# Values of density and volume per atom for crystals of space group P-3m1

The table lists density and volume per atom for 6 crystals of space group P-3m1. All values were calculated with TM in VASP 6.6.1.

| crystal | density (g/cm³) | volume per atom (Å³) |
|---|---|---|
| HfCu2P2 | 8.2 | 14.797 |
| Ac2AsH2Br | 7.5 | 22.413 |
| Fe2Si | 7.4 | 10.449 |
| Ac2PH2Br | 7.2 | 21.827 |
| Mg3Sb2 | 4.1 | 25.467 |
| Ca3Sb2 | 3.8 | 32.189 |

At 8.2 g/cm³, HfCu2P2 has the highest density in the table. At the other end stands Ca3Sb2, with 3.8 g/cm³. A higher density mostly goes with a smaller volume per atom. This is a tendency, not a strict rule. The tendency fails for HfCu2P2 and Fe2Si. The density is 8.2 g/cm³ for HfCu2P2 and 7.4 g/cm³ for Fe2Si. The volume per atom is 14.797 Å³ for HfCu2P2 and 10.449 Å³ for Fe2Si, so that of HfCu2P2 is larger. HfCu2P2 gives each atom more room than Fe2Si does. Its density is nevertheless higher. Heavier atoms account for this, with 74 u for HfCu2P2 and 47 u for Fe2Si. Mass per atom divided by volume per atom gives the density. Compare Ac2AsH2Br and Fe2Si. Their density is almost equal: 7.5 g/cm³ and 7.4 g/cm³. Their volume per atom is not: 22.413 Å³ and 10.449 Å³.